## The minimum direct gaps of crystals that contain chlorine

For 8 crystals that contain chlorine, the minimum direct gaps were calculated with r2SCAN+rVV10 using VASP, and the results are collected in the table below. Structural relaxation had been carried out beforehand with r2SCAN+D3(BJ), and the resulting structures were used without further change. Unlike the other columns, the mean atomic mass is not calculated but is determined by the formula alone.

```
crystal,structure,mean atomic mass (u),minimum direct gap (eV)
H5C9Cl,P-1,9.9,1.3
LiCl,I4/mmm,21.2,6.5
Na2La2AsCl5,I4/mmm,57.6,0.3
Na2La2SbCl5,I4/mmm,62.3,0.3
Na2La2BiCl5,I4/mmm,71.0,0.2
CuBiSCl2,Cmcm,75.1,0.8
SbAsI3Cl3,P3,85.5,3.0
Hg3Bi2S2Cl8,C2/m,91.2,3.5
```

There is no evident relation in this table between the mean atomic mass of a crystal and its minimum direct gap. Among the 3 crystals that contain lanthanum, the minimum direct gap averages 0.3 eV, whereas the remaining crystals average 3.0 eV.